I calculated the formation energies of 10 crystals of space group Amm2 that contain carbon with PBE in CP2K and list the results in the table below. Note on the mass column: these values follow from the formulas and were not computed.

| crystal | formation energy (eV/atom) | mean atomic mass (u) |
|---|---|---|
| ZrHf3CN3 | −1.70 | 85.09 |
| Zr3HfCN3 | −1.65 | 63.27 |
| Ta2MoCN2 | −0.83 | 82.98 |
| Nb7WCN5 | −0.81 | 65.44 |
| YNiC2 | −0.40 | 42.91 |
| CrW2CN2 | −0.36 | 76.62 |
| Al3Pt3BC | 0.20 | 86.13 |
| Sn15C | 0.21 | 112.04 |
| Si5C | 0.29 | 25.41 |
| Si2Pb3C3 | 1.09 | 89.23 |

I find the highest formation energy for Si2Pb3C3 and the lowest for ZrHf3CN3, at 1.09 eV/atom and −1.70 eV/atom respectively. In these data, knowing the mean atomic mass of a crystal says little about its formation energy. Among the crystals, 5 contain nitrogen. Their mean formation energy is −1.07 eV/atom, compared with 0.28 eV/atom for the others.